### Calculated band gap and formation energy for crystals of space group I-42m

The table contains 12 crystals of space group I-42m together with their band gap and formation energy, which were calculated with r2SCAN in VASP 6.6.1. Unlike the other columns, the mean atomic mass did not come from the calculations, since it follows from the formula alone.

| crystal | mean atomic mass (u) | band gap (eV) | formation energy (eV/atom) |
|---|---|---|---|
| MgGa2SiN4 | 31 | 3.3 | -1.02 |
| LaLuY2O6 | 59 | 3.3 | -3.51 |
| SrCaTi2O6 | 32 | 2.6 | -3.48 |
| ZnGa2S4 | 48 | 2.5 | -0.89 |
| Zr2InAgO6 | 50 | 1.6 | -2.55 |
| Mg2InCuS4 | 44 | 1.6 | -1.14 |
| AlInTl2Se4 | 108 | 1.0 | -0.78 |
| Si3Ge4Sn | 62 | 0.7 | 0.04 |
| Cu2HgGeS4 | 66 | 0.3 | -0.38 |
| Zr4H3F | 48 | 0.0 | -0.91 |
| HfCo4Ge6 | 77 | 0.0 | -0.19 |
| VAu3O4 | 88 | 0.0 | -0.70 |

At the top end, the formation energy of Si3Ge4Sn was 0.04 eV/atom. At the bottom end was LaLuY2O6, with a formation energy of -3.51 eV/atom. Crystals with a higher formation energy tended to have a smaller band gap. The trend was broken by Si3Ge4Sn and Zr4H3F: although the formation energy of Si3Ge4Sn (0.04 eV/atom) was higher than that of Zr4H3F (-0.91 eV/atom), its band gap (0.7 eV) was larger than that of Zr4H3F (0.0 eV). The mean formation energy was -2.56 eV/atom for the 4 crystals that contain oxygen and -0.66 eV/atom for the remaining ones.